# Crystals of three elements: Debye temperature, shear modulus, longitudinal speed of sound and mean nearest-neighbour distance

We calculated the Debye temperature, shear modulus, longitudinal speed of sound and mean nearest-neighbour distance of 20 crystals of three elements with LDA, using the unnamed code, and collected the results in the table below.

| crystal | structure | elastic Debye temperature (K) | shear modulus (GPa) | longitudinal speed of sound (km/s) | mean nearest-neighbour distance (Å) |
|---|---|---|---|---|---|
| Mg5CdTe6 | C2 | 250.52 | 26.74 | 4.026 | 2.864 |
| ZnCdTe2 | P-4m2 | 194.34 | 19.66 | 3.565 | 2.651 |
| TiTaAl2 | C2/m | 414.92 | 73.36 | 5.729 | 2.767 |
| PbZrO3 | cubic perovskite | 445.63 | 86.09 | 5.978 | 2.224 |
| HfTiN2 | P4/mmm | 652.83 | 190.10 | 7.348 | 2.168 |
| WMo2Sn6 | C222 | 345.79 | 82.41 | 4.918 | 2.859 |
| Zn3CdTe4 | P-43m | 211.47 | 22.46 | 3.716 | 2.626 |
| Li3PSe4 | I-42m | 192.84 | 9.07 | 3.535 | 2.316 |
| Ba2Se3S | Pc | 172.90 | 12.92 | 3.383 | 2.621 |
| In4SeS5 | C2 | 257.54 | 24.42 | 4.669 | 2.542 |
| W2MoSn6 | C222 | 329.74 | 80.83 | 4.739 | 2.861 |
| Pd2As3P | P1 | 334.99 | 50.21 | 4.885 | 2.335 |
| ZrNb3O8 | Cmmm | 524.47 | 74.13 | 7.746 | 2.017 |
| Al4PN3 | P-43m | 761.98 | 85.88 | 9.536 | 1.976 |
| V2Cd2O7 | C2/m | 341.84 | 28.91 | 5.368 | 1.787 |
| MnGaCo2 | Heusler | 491.25 | 98.84 | 6.339 | 2.412 |
| Si7Ge8Sn | F-43m | 420.15 | 54.35 | 5.941 | 2.393 |
| ZnCd3Te4 | P-43m | 179.56 | 17.35 | 3.435 | 2.674 |
| In4SbP3 | P-43m | 262.86 | 29.22 | 4.417 | 2.573 |
| ReMoO6 | P4/mnc | 622.81 | 121.94 | 6.764 | 1.859 |

Crystals with a higher Debye temperature tend to have a higher longitudinal speed of sound as well, though not in every case. One exception is HfTiN2 compared with ZrNb3O8: HfTiN2 has the higher Debye temperature of the two (652.83 K against 524.47 K), yet its longitudinal speed of sound is lower (7.348 km/s against 7.746 km/s). The 3 crystals that contain zinc have a mean longitudinal speed of sound of 3.572 km/s, compared with 5.607 km/s for the others.